**Calculated density and volume per atom of crystals of three elements**

Given below are density and volume per atom of 13 crystals of three elements, as calculated with PBE using VASP. No calculation was needed for the mean atomic mass, which follows directly from the formula.

```
crystal   structure  density (g/cm³)  volume per atom (Å³)  mean atomic mass (u)
Ga3AlN4       I-42m              5.3                 11.48                  36.5
BeNi3C        Pm-3m              6.5                 10.12                  39.4
BeCdS4         P4/m              3.5                 19.98                  41.6
Ti4HBr       P4/mmm              4.6                 16.38                  45.4
Al4RuGe      P6/mmm              4.9                 15.91                  46.9
ZnBe3Se4         Cm              4.5                 18.92                  51.0
InAg2F5      P6/mmm              6.1                 14.52                  53.2
NbPdSe4      P4/mmm              6.2                 23.01                  85.9
GaBTe3         P4mm              4.2                 36.34                  92.7
BiSb2O2      P6/mmm              5.1                 31.64                  96.9
In2Te2O      P4/mmm              6.0                 27.76                 100.2
AlIn3Sb2     P6/mmm              5.8                 29.27                 102.5
TlPdN      P6_3/mmc             10.5                 17.08                 108.3
```

At 36.34 Å³, the volume per atom of GaBTe3 is the largest in the table. The smallest is that of BeNi3C, at 10.12 Å³. A larger volume per atom mostly goes with a higher mean atomic mass here. Compare BeCdS4 (volume per atom 19.98 Å³, mean atomic mass 41.6 u) with InAg2F5 (volume per atom 14.52 Å³, mean atomic mass 53.2 u). BeCdS4 has the larger volume per atom, yet the lower mean atomic mass.